**Effective electron mass and band gap of crystals that contain nitrogen**

We calculated the effective electron mass and band gap of 6 crystals that contain nitrogen with LDA, using GPAW. The table collects the results. The geometries come from an earlier relaxation with PBE+D3(BJ), not from the method used for the values. The column with the mean atomic mass needs no calculation. The formula fixes it.

```
crystal    structure  electron mass (mₑ)  band gap (eV)  mean atomic mass (u)
LiGaNCl          R3m                 0.2            2.3                    32
AlGaBN3       P6_3mc                 0.8            1.7                    25
AlGaB2N4       P-6m2                 0.7            2.1                    22
LiAlNCl          R3m                 0.8            4.1                    21
ZrTiN2Cl2       P2/m                 1.3            0.9                    40
B2PN           P-6m2                 0.3            0.3                    17
```

The band gap ranges from 0.3 eV for B2PN up to 4.1 eV for LiAlNCl. No clear link between the effective electron mass and the band gap shows up in these rows.